We calculated the density, volume per atom and band gap of 8 crystals that contain lead with vdW-DF as implemented in SIESTA 5.4.2, and the table that follows reports the values obtained. The mean atomic mass is included for comparison. It follows from the formula and is not an outcome of the calculations.

```
crystal            structure  density (g/cm³)  volume per atom (Å³)  band gap (eV)  mean atomic mass (u)
Ti2GePbO6               I4mm            5.362                 14.60          1.965                    47
PbTiO3                  P4mm            6.869                 14.65          2.131                    61
HfPbO3      cubic perovskite            9.733                 14.80          2.427                    87
ScNbPb2O6               Amm2            7.245                 14.86          2.829                    65
Hf2SnPbO6               Amm2            8.609                 15.02          2.499                    78
BaTiSnPbO6              Imm2            6.349                 15.88          2.372                    61
PbF2                fluorite            7.240                 18.75          4.490                    82
Ba2PbO4               I4/mmm            6.658                 19.45          0.784                    78
```

As a rule, though not without exceptions, the crystals with a higher mean atomic mass are also those with a higher density. Not all crystals follow the trend, as PbF2 and Hf2SnPbO6 show. The mean atomic mass is higher for PbF2 (82 u versus 78 u), but the density of PbF2, 7.240 g/cm³, is lower than that of Hf2SnPbO6, 8.609 g/cm³. Even with its heavier atoms, PbF2 ends up less dense than Hf2SnPbO6. The volume per atom of PbF2 is 18.75 Å³, compared with 15.02 Å³ for Hf2SnPbO6, and as density equals mean atomic mass divided by volume per atom, this explains the difference. If only the 3 crystals that contain titanium are considered, the average density is 6.193 g/cm³, whereas the other crystals give an average of 7.897 g/cm³.